# Mean nearest-neighbour distance, work function and density of states near the Fermi level of films that contain silicon

For 8 films that contain silicon, the mean nearest-neighbour distance, work function and density of states near the Fermi level were computed at the PBEsol level with Quantum ESPRESSO. The results are collected in the table.

\begin{tabular}{lrrrrr}
\hline
crystal & crystal structure & film & mean nearest-neighbour distance (Å) & work function (eV) & DOS within 0.2 eV of the Fermi level (states/eV per atom) \\
\hline
WMo2Si2Ge4(001) & C2/m & 6.2 Å & 2.5798 & 4.5 & 0.7 \\
TiWSi2Ge2(110) & F222 & 4.1 Å & 2.4687 & 4.3 & 0.6 \\
TiSiGe(010) & C2/c & 16.7 Å & 2.5522 & 4.6 & 0.5 \\
TiNbSi2(010) & – & 8 Å, Nb at the surface & 2.6179 & 3.9 & 0.8 \\
Pd2Si(10-10) & P-62m & 16.8 Å & 2.4271 & 4.8 & 0.2 \\
TiVSi4(110) & F222 & 6.1 Å & 2.4355 & 4.3 & 0.8 \\
TaNiSi(110) & half-Heusler & 7.9 Å & 2.3712 & 4.9 & 0.4 \\
TiSi(001) & – & 10 Å, Si at the surface & 2.4495 & 4.1 & 0.8 \\
\hline
\end{tabular}

Crystals with a larger work function tend to have a lower density of states near the Fermi level. Against this trend, the density of states near the Fermi level of WMo2Si2Ge4(001) (0.7 states/eV per atom) is higher than that of TiWSi2Ge2(110) (0.6 states/eV per atom), even though the work function of WMo2Si2Ge4(001) (4.5 eV) is larger than that of TiWSi2Ge2(110) (4.3 eV).